## Computed band gaps of selected crystals that contain niobium

For 9 crystals that contain niobium, the band gaps were calculated with VASP 6.6.1 at the r2SCANh level. The results are given in the table. All structures had been relaxed previously, using PBE. The mean atomic mass was determined from the formula of each crystal, not from the calculations.

```
crystal        structure  mean atomic mass (u)  band gap (eV)
LiNbO3               R3c                 29.57          4.695
NbAsO5                Cc                 35.40          3.195
Li2NbBiO6           Amm2                 41.18          1.564
Li4NbBi2SbO12       Imm2                 42.62          1.654
SrNbCrSnO6         F-43m                 44.72          2.695
SrNbCrPbO6         F-43m                 53.57          2.850
NbBiO5                Cc                 54.55          1.635
Nb2Pd3S8            Pbam                 58.58          1.400
TaNb2AsP2             Cm                 83.94          0.000
```

The mean atomic mass and the band gap are found to change in opposite directions in most cases. Not every pair fits. For SrNbCrPbO6 the mean atomic mass is 53.57 u and the band gap is 2.850 eV. For Li2NbBiO6 they are 41.18 u and 1.564 eV. The band gap of SrNbCrPbO6 is larger, although its mean atomic mass is higher. The extremes of the band gap are given by LiNbO3 with 4.695 eV at the upper end and by TaNb2AsP2 with 0.000 eV at the lower end.